Minimum direct gaps of crystals that contain zinc

Quantum ESPRESSO calculations with LDA gave the minimum direct gaps of the 7 crystals that contain zinc in the table. Unlike the other columns, the mean atomic mass is fixed by the formula alone.

```
crystal             mean atomic mass (u)  minimum direct gap (eV)
Mg2ZnTe3 (I-4m2)                      83                      1.8
Cs2Zn3SN2 (P6/mmm)                    65                      0.6
MgZn3HgS5 (R3m)                       58                      0.9
Zn3SeS2 (Cc)                          57                      1.8
Zn3CdS4 (P-4m2)                       55                      1.6
MgZn2CdO4 (P4mm)                      41                      2.0
TiZnMoO6 (Cm)                         34                      2.1
```

- The largest minimum direct gap belongs to TiZnMoO6, at 2.1 eV, and the smallest minimum direct gap to Cs2Zn3SN2, at 0.6 eV.
- Sorting by mean atomic mass roughly reverses the order by minimum direct gap, with smaller minimum direct gaps mostly among crystals of higher mean atomic mass.
- The tendency fails for Mg2ZnTe3 compared with MgZn3HgS5. Its mean atomic mass is higher (83 u against 58 u), but its minimum direct gap is larger (1.8 eV against 0.9 eV).
- The 4 crystals that contain sulfur have a mean minimum direct gap of 1.2 eV, the others one of 2.0 eV.